This entry records band gap and ionisation energy of 9 films that contain sulfur. The values were calculated with HSE06, using VASP. Relaxation of the structures had been done with PBEsol, ahead of the calculations listed here.

| crystal | crystal structure | film | band gap (eV) | ionisation energy (eV) |
|---|---|---|---|---|
| PdSeS(010) | P2_1/c | 11.4 Å | 0.34 | 5.071 |
| Pb6SeS5(10-10) | P-3m1 | 10.9 Å | 1.28 | 5.134 |
| SnSeS(110) | I4_1md | 10.6 Å | 1.33 | 6.325 |
| Ba6Sr5Pb4S15(100) | – | 11 Å, Pb at the surface | 1.63 | 5.099 |
| Pb2SeS(11-20) | P3m1 | 8.4 Å | 1.33 | 4.760 |
| GeSnTeS(11-20) | R3m | 6.2 Å | 0.67 | 4.663 |
| ZnHgSeS(11-20) | P3m1 | 4.0 Å | 3.08 | 6.511 |
| Ga10Hg5Se6S4(010) | – | 9 Å, S at the surface | 1.38 | 5.288 |
| Mg2SnS3(010) | Immm | 5.5 Å | 2.76 | 5.227 |

In most pairs of crystals, the one with the larger band gap also had the higher ionisation energy. Against this tendency, Ba6Sr5Pb4S15(100) had a larger band gap than SnSeS(110) (1.63 eV and 1.33 eV) but a lower ionisation energy (5.099 eV and 6.325 eV). The ionisation energy ranged from 4.663 eV for GeSnTeS(11-20) to 6.511 eV for ZnHgSeS(11-20).